Below are the mean nearest-neighbour distance and shear modulus of 7 crystals of space group I4_1md. All values come from LDA calculations run in VASP.

```
crystal  mean nearest-neighbour distance (Å)  shear modulus (GPa)
WAs                                    2.534                 90.1
MoAs                                   2.525                 93.9
TaAs                                   2.584                102.3
SnSiO4                                 1.803                103.9
NbP                                    2.509                113.6
TaP                                    2.501                123.5
NbN                                    2.195                257.9
```

Of the crystals in the table, TaAs has the largest mean nearest-neighbour distance, at 2.584 Å, and SnSiO4 has the smallest mean nearest-neighbour distance, at 1.803 Å. There is an inverse tendency: where the shear modulus is higher, the mean nearest-neighbour distance is usually smaller.

One exception is TaP compared with SnSiO4. Its shear modulus of 123.5 GPa exceeds the 103.9 GPa of SnSiO4, while its mean nearest-neighbour distance of 2.501 Å is larger than the 1.803 Å of SnSiO4. Despite a similar shear modulus of 102.3 GPa for TaAs and 103.9 GPa for SnSiO4, the two differ in mean nearest-neighbour distance: 2.584 Å against 1.803 Å.